The volume per atom, bulk modulus and Young's modulus of 18 crystals of four elements were calculated with PET-OMat-S by means of UPET. The values are reported in the table below. The mean atomic mass is included for comparison. It is obtained from the formula rather than from the calculations.

| crystal | structure | mean atomic mass (u) | volume per atom (Å³) | bulk modulus (GPa) | Young's modulus (GPa) |
|---|---|---|---|---|---|
| KLiMnS2 | I-4m2 | 33.0 | 22.0 | 27.7 | 28.2 |
| Cd6TeSe4S | P3m1 | 95.8 | 30.3 | 43.4 | 41.1 |
| Zn3HgTe3S | P3m1 | 101.4 | 28.9 | 42.4 | 46.0 |
| Zn2Ge2Sb3P | C2 | 84.0 | 27.0 | 50.1 | 71.4 |
| AlPbAsSe | P4/mmm | 97.0 | 24.5 | 56.0 | 72.2 |
| Mg4ZnCdAs4 | P-4m2 | 57.5 | 21.1 | 57.6 | 74.1 |
| Li4Ga4Si3Ge | P-43m | 38.6 | 17.2 | 63.8 | 108.7 |
| ZnIn4NiO8 | F-43m | 50.8 | 13.2 | 134.9 | 119.8 |
| TiPt7Si5Ge3 | Pm | 110.7 | 16.0 | 147.1 | 120.7 |
| TiCoNi3Si10 | R3m | 37.6 | 13.9 | 137.7 | 142.8 |
| ScZr2HfN | Cmc2_1 | 84.0 | 19.0 | 103.5 | 145.1 |
| AlGa4In3N8 | Pm | 47.6 | 13.1 | 146.8 | 208.5 |
| TiMn2Co4Sb | P4/mmm | 64.4 | 13.0 | 152.3 | 211.2 |
| AlB3As2P2 | Fmm2 | 33.9 | 15.0 | 118.4 | 211.5 |
| MnFe2Ni8Pd | P4mm | 61.9 | 11.5 | 143.1 | 221.6 |
| TaV4FeO12 | Cmmm | 35.1 | 10.7 | 216.8 | 262.6 |
| TiMoSi3Ge | C2 | 50.1 | 14.3 | 164.3 | 282.8 |
| Hf2NbMo3N6 | P-62m | 68.5 | 10.8 | 312.4 | 467.0 |

- A tendency is seen for the bulk modulus to increase with the Young's modulus: crystals with a higher Young's modulus mostly show a higher bulk modulus.
- The tendency does not hold for AlB3As2P2 and TiPt7Si5Ge3. Here AlB3As2P2 has the higher Young's modulus (211.5 GPa, against 120.7 GPa for TiPt7Si5Ge3), but its bulk modulus, 118.4 GPa, is lower than the 147.1 GPa found for TiPt7Si5Ge3.
- Averaged over the 3 crystals that contain sulfur, the Young's modulus amounts to 38.4 GPa. For the rest of the table the corresponding mean is 181.3 GPa.